Listed below are the maximum gap near the Fermi level and defect formation energy of 10 point defects in crystals that contain bismuth. The values were calculated with the unnamed plane-wave code at the PBE level.

```
crystal,crystal structure,defect,max. gap near the Fermi level (eV),defect formation energy (eV)
Ba2TaBiO6,Pmm2,"Ba vacancy, cell of 29 atoms",2.50,5.04
BiVO4,Pbcn,"Bi-on-V antisite, cell of 48 atoms",1.90,6.93
Ti4Bi2O11,C2/m,"Bi vacancy, cell of 33 atoms",1.62,6.14
BiSI,Pnma,"I vacancy, cell of 23 atoms",1.31,1.84
ZrCoBi,half-Heusler,"Co vacancy, cell of 47 atoms",0.81,1.56
FeBiSO2,P4mm,"F interstitial, cell of 31 atoms",0.64,-1.00
Bi3SbS6,–,"Bi vacancy (site 3 of 3), sheet, cell of 29 atoms",0.58,2.80
Bi2Se2O,–,"Se vacancy (4-fold site), sheet, cell of 19 atoms",0.50,1.03
Bi2Sb2Te5Se,Cm,"Sb vacancy (site 2 of 2), cell of 29 atoms",0.44,1.66
CsBi,P2_1/c,"Cs interstitial, cell of 33 atoms",0.33,0.60
```

- The highest defect formation energy is found for the Bi-on-V antisite in BiVO4 (6.93 eV), the lowest for the F interstitial in FeBiSO2 (−1.00 eV).
- A larger maximum gap near the Fermi level is generally accompanied by a higher defect formation energy, although the trend is not strict.
- This tendency is not followed by the F interstitial in FeBiSO2 and the Sb vacancy in Bi2Sb2Te5Se. Although the maximum gap near the Fermi level of the F interstitial in FeBiSO2 is larger (0.64 eV against 0.44 eV), its defect formation energy of −1.00 eV is lower than the 1.66 eV of the Sb vacancy in Bi2Sb2Te5Se.